The table below lists the mean nearest-neighbour distance, elastic constant C11 and elastic constant C13 of 8 crystals of space group P-4m2, calculated with PET-OMat-S in UPET 0.3.1. The column for the mean atomic mass requires no calculation, as it is given by the formula of each crystal.

```
crystal	mean nearest-neighbour distance (Å)	C11 (GPa)	mean atomic mass (u)	C13 (GPa)
Cd2Co3Ni3C2	2.0776	317.07	60	128
CsVCuN2	2.2185	156.99	55	26
KLiSnN2	2.2702	120.86	39	24
MnAl2ReGe2	2.5520	191.86	73	82
Ti2Pt2SiGe	2.5640	254.57	98	129
Pb3C	2.5802	73.38	158	32
ZrSnSe4	2.6963	76.01	88	35
LiInTe2	2.7823	48.86	94	20
```

We can see a general tendency here: where the elastic constant C11 is higher, the elastic constant C13 is mostly higher as well. CsVCuN2 is one case that doesn't fit. Its elastic constant C11 of 156.99 GPa is higher than the 76.01 GPa of ZrSnSe4. Its elastic constant C13 of 26 GPa is lower than the 35 GPa of ZrSnSe4. The elastic constant C11 ranges from 48.86 GPa for LiInTe2 up to 317.07 GPa for Cd2Co3Ni3C2.